### Calculated densities of states near the Fermi level of crystals that contain sodium

Calculated values of the densities of states near the Fermi level for 6 crystals that contain sodium are summarized below. The calculations used WC as implemented in Quantum ESPRESSO. Prior to these calculations, the structures were relaxed with PBE. Only the mean atomic mass is not a computed quantity here, as it is determined by the formula.

```
crystal   structure  DOS within 0.2 eV of the Fermi level (states/eV per atom)  mean atomic mass (u)
Na6SiTe       P-6m2                                                      0.224                    37
Na6CS         P-6m2                                                      0.235                    23
Na6GeTe       P-6m2                                                      0.243                    42
Na2NCl        P-6m2                                                      0.271                    24
NaLiNbO2       P3m1                                                      0.355                    31
K2NaWF6       Fm-3m                                                      1.639                    40
```

Of all entries, K2NaWF6 shows the highest density of states near the Fermi level and Na6SiTe the lowest, at 1.639 states/eV per atom and 0.224 states/eV per atom respectively. Sorting the crystals by mean atomic mass does not bring any clear order into their densities of states near the Fermi level.